CP2K 2026.2 calculations with PBE give the ionisation energy and electron affinity of the 16 films with (11-20) faces that contain nitrogen listed here. Structures were relaxed beforehand with PBEsol.

```
crystal	crystal structure	film	ionisation energy (eV)	electron affinity (eV)
Al2GaInN4(11-20)	P3m1	4.8 Å	5.3	4.222
GaAlN2(11-20)	P3m1	9.4 Å	5.8	3.442
Sc3AlN4(11-20)	R-3m	6.2 Å	3.6	2.546
In3As2N(11-20)	P3m1	4.0 Å	5.2	3.777
B2PN(11-20)	R3m	8.7 Å	4.8	4.593
AlInSbN(11-20)	P3m1	3.9 Å	5.1	3.513
AlN(11-20)	P6_3/mmc	13.2 Å	4.7	2.530
AlGaIn2N4(11-20)	R3m	8.3 Å	5.1	4.492
Ga2AsN(11-20)	R3m	5.4 Å	4.9	4.532
Sr2N(11-20)	R-3m	7.6 Å	1.9	1.796
GaAgBrN(11-20)	R3m	10.0 Å	6.2	5.491
ZnGeN2(11-20)	P3m1	7.9 Å	5.2	5.010
Sc5Al3Ga2N10(11-20)	–	8 Å, Ga at the surface	3.7	3.136
Sc3InN4(11-20)	R-3m	6.4 Å	4.0	2.983
InN(11-20)	wurtzite	5.3 Å	5.3	4.822
WMoN2(11-20)	P3m1	5.8 Å	4.2	4.106
```

Among these crystals, GaAgBrN(11-20) shows the highest ionisation energy and Sr2N(11-20) the lowest, with 6.2 eV and 1.9 eV. Crystals with a larger electron affinity mostly have a higher ionisation energy as well. An exception is B2PN(11-20): its electron affinity is larger than that of GaAlN2(11-20) (4.593 eV against 3.442 eV), yet its ionisation energy is lower (4.8 eV against 5.8 eV). Ga2AsN(11-20) likewise departs from the trend relative to In3As2N(11-20), combining a larger electron affinity (4.532 eV vs. 3.777 eV) with a lower ionisation energy (4.9 eV vs. 5.2 eV).